Calculations with PBE+U, carried out in VASP 6.6.1, provide the net spin moment per atom, formation energy and volume per atom of the 10 crystals of three elements listed in the table below. Whereas the other quantities were calculated, the mean atomic mass is fixed by the chemical formula.

```
crystal     structure  net moment per atom (μB)  mean atomic mass (u)  formation energy (eV/atom)  volume per atom (Å³)
MnB2O4           C2/c                       0.0                 20.08                       -2.61                  8.73
FeOs2O6        P2_1/c                       0.0                 59.14                       -1.48                 10.96
Co2Sb2O7        Fd-3m                       0.0                 43.03                       -1.58                 11.93
Fe3TeO6           R-3                       0.0                 39.11                       -1.59                 12.07
V3SnO7         P2_1/m                       0.3                 34.87                       -2.29                 12.24
EuMg2Co9     P6_3/mmc                       0.5                 60.91                        0.05                 13.81
Na8Fe5O10          Cm                       0.8                 27.09                       -1.60                 14.29
KFeF4            Cmcm                       0.0                 28.49                       -2.87                 16.03
Gd6Zn23Ge       Fm-3m                       1.5                 84.00                       -0.33                 18.06
Eu13Mn4Hg7        R3m                       3.4                149.97                       -0.08                 32.89
```

The volume per atom and the net spin moment per atom tend to increase together: crystals with a larger volume per atom mostly show a larger net spin moment per atom. The tendency does not hold for KFeF4 and V3SnO7. The volume per atom is 16.03 Å³ for KFeF4 and 12.24 Å³ for V3SnO7, but the net spin moment per atom of KFeF4, 0.0 μB, is smaller than the 0.3 μB of V3SnO7. The mean net spin moment per atom is 0.2 μB for the 6 crystals that contain oxygen and 1.4 μB for those that do not.